Here we collect 9 films with (100) faces. For each one the table gives the surface energy and mean nearest-neighbour distance, calculated with PBEsol using VASP 6.6.1.

```
crystal         crystal structure    film  surface energy (J/m²)  mean nearest-neighbour distance (Å)
TiSiGe(100)                  C2/m  20.6 Å                    1.6                                 2.52
GaRu2P(100)                  P2_1  14.1 Å                    2.3                                 2.33
BaMgSi(100)                P4/nmm   4.6 Å                    0.6                                 2.83
SrHf2PbO6(100)              I-42m   5.7 Å                    1.1                                 2.05
In4NiAg(100)                 I422  10.0 Å                    0.7                                 2.65
VWN2(100)                    Imm2   8.4 Å                    2.9                                 2.04
NiIrGe2(100)               Pmn2_1   5.4 Å                    1.8                                 2.38
ZrGeSb(100)                P4/nmm   3.8 Å                    1.4                                 2.73
ZrNiP2(100)                P4/nmm   5.4 Å                    1.8                                 2.36
```

BaMgSi(100) comes out on top in mean nearest-neighbour distance, at 2.83 Å, while VWN2(100) sits at the bottom with 2.04 Å. If you compare pairs of crystals, the one with the larger mean nearest-neighbour distance mostly has the lower surface energy. Not every pair follows this. For NiIrGe2(100) the mean nearest-neighbour distance is 2.38 Å and the surface energy is 1.8 J/m². For SrHf2PbO6(100) they are 2.05 Å and 1.1 J/m². So the larger mean nearest-neighbour distance here comes with the higher surface energy. SrHf2PbO6(100) and VWN2(100) almost match in mean nearest-neighbour distance, at 2.05 Å and 2.04 Å, but differ clearly in surface energy, at 1.1 J/m² and 2.9 J/m².